### Data on net spin moment per atom and volume per atom for crystals of three elements

Using VASP 6.6.1 at the PBEsol+U level, we calculated the net spin moment per atom and volume per atom of 10 crystals of three elements. The table summarizes the results.

| crystal | structure | net moment per atom (μB) | volume per atom (Å³) |
|---|---|---|---|
| YTiSi | P4/nmm | 0.0 | 19.955 |
| Cu2SiO4 | I-42m | 0.3 | 11.336 |
| CoPtF6 | R-3 | 0.4 | 12.300 |
| VAlSe3 | R32 | 0.4 | 20.481 |
| CaCoF4 | Cmmm | 0.5 | 13.420 |
| CdCoF4 | Cmmm | 0.5 | 13.339 |
| MnPbO3 | P6_3/mmc | 0.6 | 12.496 |
| MgCr2Se4 | spinel | 0.9 | 22.041 |
| MnGeO3 | R3c | 1.0 | 10.121 |
| NaGdO2 | I4_1/amd | 1.8 | 14.102 |

The data give no clear link between the net spin moment per atom and the volume per atom. With 1.8 μB, NaGdO2 shows the largest net spin moment per atom. YTiSi shows the smallest, with 0.0 μB.